**Densities of states near the Fermi level for a set of crystals of space group P-6m2**

Calculations with optB86b-vdW in VASP were carried out for 18 crystals of space group P-6m2, and the resulting densities of states near the Fermi level are tabulated below. Prior to these calculations, each crystal structure was relaxed with PBEsol. The column of mean atomic masses was derived from the formulas, not from the calculations.

| crystal | mean atomic mass (u) | DOS within 0.2 eV of the Fermi level (states/eV per atom) |
|---|---|---|
| HfWN2 | 97.6 | 0.173 |
| Cu3Au3Sn2 | 127.4 | 0.267 |
| Ag3Au3Sn2 | 144.0 | 0.268 |
| Pt4SiGe | 146.8 | 0.447 |
| NbIr6W | 178.8 | 0.453 |
| Pd4SiGe | 87.7 | 0.481 |
| Au3Pd3Sn2 | 143.4 | 0.487 |
| Ir4SiGe | 144.9 | 0.492 |
| NiPd2IrGe2 | 101.5 | 0.501 |
| NiAuPd2Ge2 | 102.3 | 0.531 |
| NiPd2RuGe2 | 86.3 | 0.557 |
| Ni4SiGe | 55.9 | 0.572 |
| CoNiPd2Ge2 | 79.3 | 0.587 |
| Ta2Nb3C5 | 70.1 | 0.800 |
| Nb6GePb | 104.7 | 1.090 |
| Mn6GePb | 76.2 | 1.093 |
| V6GeSn | 62.1 | 1.244 |
| V6GePb | 73.2 | 1.261 |

On the whole, a higher density of states near the Fermi level is accompanied by a lower mean atomic mass, though some exceptions occur. The trend does not hold for Ir4SiGe and HfWN2: although Ir4SiGe has the higher density of states near the Fermi level of the two (0.492 states/eV per atom against 0.173 states/eV per atom), its mean atomic mass of 144.9 u is higher than the 97.6 u of HfWN2. The table may be divided into the 3 crystals that contain lead and the others. The mean density of states near the Fermi level is 1.148 states/eV per atom in the first group and 0.524 states/eV per atom in the second.